The table below collects the formation energy and net spin moment per atom for 10 crystals that contain tellurium, computed with PBE in GPAW. Keep in mind that the mean atomic mass is not an output of the calculations, because the formula fixes it. Calculations like these do not tell us whether every one of these crystals can actually be made, and some exist only on paper.

```
crystal,structure,formation energy (eV/atom),mean atomic mass (u),net moment per atom (μB)
Ga2CoTe4,P-42m,-0.19,101.25,0.000
Zn5FeTe6,P3m1,-0.33,95.70,0.315
ZrCrAgTe4,P2/m,-0.42,108.78,0.424
Mg3CdCo2Te6,Pm,-0.37,89.07,0.447
TlFe3Te3,P6_3/m,-0.13,107.82,0.882
CrGeTe2,Pnnm,0.00,94.96,1.000
Mn3Zn2CdTe6,P312,-0.10,97.80,1.135
MnCdTe2,Pmn2_1,-0.25,105.64,1.250
Mn2FeTe3,R32,0.01,91.42,1.591
Mn5HgTe6,P3m1,-0.05,103.41,2.081
```

Broadly, crystals with a larger net spin moment per atom also have a higher formation energy, though not every pair follows this. Take Mg3CdCo2Te6 and Ga2CoTe4, though. The net spin moment per atom of Mg3CdCo2Te6 is larger, 0.447 μB to 0.000 μB, but its formation energy, at -0.37 eV/atom, is lower than the -0.19 eV/atom of Ga2CoTe4. Nothing in the table has a net spin moment per atom above that of Mn5HgTe6, 2.081 μB, or below that of Ga2CoTe4, 0.000 μB. The 4 crystals that contain manganese have a mean net spin moment per atom of 1.514 μB, and the rest a mean of 0.511 μB.